Below are the shear modulus, formation energy and elastic constant C12 of 17 crystals of space group P4/mmm. All values were calculated with MACE-MPA-0 in MACE.

| crystal | shear modulus (GPa) | formation energy (eV/atom) | C12 (GPa) |
|---|---|---|---|
| Ba3ZnP2O | 13.26 | -1.2751 | 19.4 |
| CoRuSn4 | 29.94 | -0.0950 | 77.0 |
| Ca2LiInO4 | 31.39 | -2.1196 | 115.9 |
| Al4CuPt | 40.63 | -0.3496 | 38.2 |
| SrAgO2 | 40.77 | -1.5982 | 79.0 |
| SrZrSeO2 | 50.76 | -2.5856 | 88.3 |
| TiNbO4 | 57.59 | -2.6976 | 276.5 |
| Ti5Al6Rh | 71.22 | -0.5133 | 51.6 |
| Fe6CoNi5 | 75.58 | -0.0310 | 147.1 |
| Mn2Si5 | 76.70 | -0.2248 | 91.6 |
| LaYTi2O6 | 77.51 | -3.2391 | 144.1 |
| CsLiNb2O6 | 88.57 | -2.3910 | 117.4 |
| Eu2TiSnO6 | 90.80 | -2.7837 | 94.3 |
| LaYGa2O6 | 93.66 | -2.6847 | 128.4 |
| V2MnFe | 95.23 | -0.2417 | 139.0 |
| Al4NiPtRu2 | 96.29 | -0.7987 | 144.1 |
| CrFe2CoNi8 | 105.95 | -0.0390 | 157.3 |

Crystals with a higher shear modulus mostly have a higher elastic constant C12 as well. Eu2TiSnO6 and TiNbO4 break the pattern. The shear modulus is 90.80 GPa for Eu2TiSnO6 and 57.59 GPa for TiNbO4, yet the elastic constant C12 of Eu2TiSnO6, 94.3 GPa, is lower than the 276.5 GPa of TiNbO4. Among these crystals, the elastic constant C12 is highest for TiNbO4 (276.5 GPa) and lowest for Ba3ZnP2O (19.4 GPa).